## Minimum direct gap and density for a set of crystals that contain antimony

This section reports the minimum direct gap and density of 13 crystals that contain antimony. The values were computed at the rVV10 level using the unnamed plane-wave code.

| crystal | structure | minimum direct gap (eV) | density (g/cm³) |
|---|---|---|---|
| Sb2TeSe2 | R3m | 0.28 | 5.84 |
| GeSnSb4Te8 | C2/m | 0.15 | 6.05 |
| SbSe2 | C2/m | 0.58 | 5.44 |
| GeSnSb4S8 | R-3m | 0.39 | 4.50 |
| GeBi2Sb2S7 | P3m1 | 0.47 | 5.27 |
| ScGeSbTe4 | R3m | 0.19 | 5.70 |
| Bi3SbTe6 | Cm | 0.16 | 7.05 |
| Ga2GeSb2S7 | P3m1 | 0.62 | 4.26 |
| SbS2 | C2/m | 0.75 | 4.23 |
| GeBiSbSe4 | R3m | 0.42 | 6.14 |
| SnBiSbTe4 | R-3m | 0.23 | 6.54 |
| Bi5SbTe9 | Cm | 0.19 | 7.15 |
| Sb2S3 | R-3m | 0.26 | 4.49 |

The minimum direct gap ranges from 0.15 eV for GeSnSb4Te8 to 0.75 eV for SbS2. The density and the minimum direct gap tend to move in opposite directions. The tendency does not hold for SbSe2 and Sb2S3. Of the two, SbSe2 has the higher density, at 5.44 g/cm³ compared with 4.49 g/cm³. Its minimum direct gap, however, is larger: 0.58 eV compared with 0.26 eV. The tendency is broken once more by GeBiSbSe4 in comparison with ScGeSbTe4. Of the two, GeBiSbSe4 shows the higher density, 6.14 g/cm³ as opposed to 5.70 g/cm³. Its minimum direct gap of 0.42 eV is larger than that of ScGeSbTe4, which is 0.19 eV.